For 10 point defects in crystals that contain tantalum, we calculated the gap between filled and empty levels, change in volume per atom and distance to the site's neighbours using r2SCAN as implemented in the unnamed plane-wave code, and the results are collected here.

```
crystal	crystal structure	defect	gap between filled and empty levels (eV)	change in volume (%)	mean distance to neighbours (Å)
Ba5Ta4O15	P-3m1	As-doped, cell of 24 atoms	0.000	7.652	2.534
YTaO4	C2/c	Ba-doped, cell of 24 atoms	0.433	6.403	2.605
TaNO	P2_1/c	12.5% P	1.548	5.711	2.356
TaInO4	P2/c	6.25% P	1.043	5.306	2.435
Ba2TaAlO6	Fm-3m	Hf-doped, cell of 40 atoms	0.000	3.231	2.054
LuYTa2O8	C2	12.5% N	1.123	1.608	2.004
Ta2O5	Pmmn	2.5% Ge	0.815	1.589	2.386
Ta2NbN3	R32	Zr-doped, cell of 24 atoms	0.000	1.070	2.277
ScTaO4	P2/c	Mo-doped, cell of 24 atoms	0.510	-0.548	1.986
LiTaO3	R3c	Ni-doped, cell of 40 atoms	0.000	-2.204	1.901
```

Crystals with a larger distance to the site's neighbours tend to have a larger change in volume per atom as well. Compare Ta2O5 with 2.5% Ge and Hf-doped Ba2TaAlO6: the distance to the site's neighbours is larger for Ta2O5 with 2.5% Ge (2.386 Å against 2.054 Å), while the change in volume per atom of Ta2O5 with 2.5% Ge is smaller (1.589 % against 3.231 %). As-doped Ba5Ta4O15 shows the largest change in volume per atom in the table, at 7.652 %, while Ni-doped LiTaO3 shows the smallest, at -2.204 %.